## Table of mean nearest-neighbour distance and density for crystals that contain antimony

For this table I ran VASP 6.6.1 with PBE on 7 crystals that contain antimony and took their mean nearest-neighbour distance and density from the output. The column with the mean atomic mass is taken from the formula, not from the calculations.

```
crystal               mean atomic mass (u)  mean nearest-neighbour distance (Å)  density (g/cm³)
AlGa5Sb3P3 (Cm)                         69                               2.4662              4.6
Al4BiSbAs2 (R3m)                        74                               2.5536              4.4
Ga4In2Sb4AsP (Pm)                       92                               2.5851              5.2
Rb4FeSbCl12 (P4/mmm)                    52                               2.6352              2.8
In4SbAs2P (R3m)                         95                               2.6685              5.2
Ba3SbN (Pm-3m)                         110                               2.9906              5.4
K5AuSb2 (R-3m)                          79                               3.2636              3.5
```

I get the highest density for Ba3SbN (5.4 g/cm³) and the lowest density for Rb4FeSbCl12 (2.8 g/cm³). As far as I can see, density and mean atomic mass tend to rise together here. AlGa5Sb3P3 and K5AuSb2 don't fit the trend. Although AlGa5Sb3P3 has the higher density (4.6 g/cm³ versus 3.5 g/cm³), its mean atomic mass is lower: 69 u against 79 u. K5AuSb2 has the heavier atoms, yet it is less dense than AlGa5Sb3P3. This comes from the larger volume per atom, 37.96 Å³ compared with 25.03 Å³.

The volumes here are from PBE, which usually overestimates them slightly and so underestimates the densities.